Results for films that contain platinum: work function and surface energy

For 12 films that contain platinum, work function and surface energy were calculated with PBEsol in GPAW 26.7.0. The table sums up what came out.

| crystal | crystal structure | film | work function (eV) | surface energy (J/m²) |
|---|---|---|---|---|
| Al2NiPt(100) | P2_1 | 4.7 Å | 4.71 | 1.77 |
| Cu3Pt(010) | C2/m | 6.8 Å | 4.64 | 2.00 |
| CoPtSiGe(100) | P2_1 | 14.3 Å | 4.74 | 0.94 |
| Cu9Au2Pt(0001) | P-3m1 | 19.2 Å | 5.08 | 1.45 |
| TiPt(100) | Pmma | 11.4 Å | 4.13 | 2.07 |
| PdPtSi2(010) | Pmn2_1 | 5.6 Å | 5.05 | 1.78 |
| ZrPtSi(110) | half-Heusler | 6.4 Å | 3.95 | 2.20 |
| AuPt(10-10) | R-3m | 4.9 Å | 5.76 | 1.54 |
| FeCo2Pt(110) | Pmmm | 8.4 Å | 5.22 | 2.15 |
| Al2CoPt(010) | Pmc2_1 | 20.6 Å | 4.88 | 2.17 |
| Pt2Si(100) | I4/mmm | 5.9 Å | 5.10 | 1.76 |
| Al4CdPt(11-20) | R-3m | 4.3 Å | 4.24 | 1.16 |

ZrPtSi(110) comes out on top for surface energy with 2.20 J/m², while CoPtSiGe(100) sits at the bottom with 0.94 J/m². There is no obvious pattern connecting surface energy with work function in the table. For ZrPtSi(110) and Al2CoPt(010) the surface energy is almost equal (2.20 J/m² vs. 2.17 J/m²), whereas the work function is clearly different (3.95 eV vs. 4.88 eV).